### Computed change in volume per atom and substitution energy for titanium-doped crystals

The data set covers 7 titanium-doped crystals. For each of them it gives the change in volume per atom and substitution energy, calculated with r2SCAN using VASP.

| crystal | crystal structure | defect | change in volume (%) | substitution energy (eV) |
|---|---|---|---|---|
| ZrHfO4 | Pc | Ti-doped, cell of 24 atoms | -2.0 | 1.66 |
| Sc5InN6 | Cmmm | Ti-doped, cell of 24 atoms | -1.7 | 0.78 |
| ScN | rock salt | Ti-doped, cell of 32 atoms | -1.4 | 0.37 |
| Zr2CS | P6_3/mmc | Ti-doped, cell of 32 atoms | -1.1 | 0.57 |
| InN | wurtzite | Ti-doped, cell of 36 atoms | -0.8 | -3.10 |
| TaB2 | P6/mmm | Ti-doped, cell of 24 atoms | -0.8 | -1.66 |
| Nb3Al | Pm-3n | Ti-doped, cell of 32 atoms | 0.0 | -0.11 |

Of all entries, Ti-doped Nb3Al has the largest change in volume per atom (0.0 %) and Ti-doped ZrHfO4 the smallest (-2.0 %). Sorting by change in volume per atom brings out a trend: the substitution energy is mostly lower where the change in volume per atom is larger, even if not in every case. For Ti-doped Nb3Al and Ti-doped InN the tendency is reversed: change in volume per atom 0.0 % against -0.8 %, substitution energy -0.11 eV against -3.10 eV, so Ti-doped Nb3Al has the larger change in volume per atom but the higher substitution energy. The defects are neutral, and their energies are for atoms exchanged with the pure elements.